In a series of VASP calculations with r2SCAN+D3(BJ), the mean nearest-neighbour distance and band gap were determined for 10 sheets that contain tin, and the table summarizes the outcome.

```
crystal                          form  mean nearest-neighbour distance (Å)  band gap (eV)
CdSn5O6                  single layer                                2.162            1.8
Sn3SeS2O3                single layer                                2.253            2.2
NbSnS4                       2 layers                                2.473            0.0
VSn2Se6                      2 layers                                2.533            0.0
GeSnSe3S                 single layer                                2.541            0.5
ZnSnTe2    parallel, Te over a hollow                                2.706            0.3
SnTeS                        4 layers                                2.728            0.0
CdSnTeSe                     2 layers                                2.760            0.0
GeSn2Te6                 single layer                                2.876            0.0
ZrSnTe4                  single layer                                2.916            0.0
```

The mean nearest-neighbour distance of ZrSnTe4, 2.916 Å, is the largest in the set, whereas that of CdSn5O6, 2.162 Å, is the smallest. The mean nearest-neighbour distance and the band gap broadly move in opposite directions, so that crystals whose mean nearest-neighbour distance is larger usually have a smaller band gap. Not all crystals follow the trend, as ZnSnTe2 and NbSnS4 show. The mean nearest-neighbour distance is larger for ZnSnTe2 (2.706 Å versus 2.473 Å), but the band gap of ZnSnTe2, 0.3 eV, is larger than that of NbSnS4, 0.0 eV.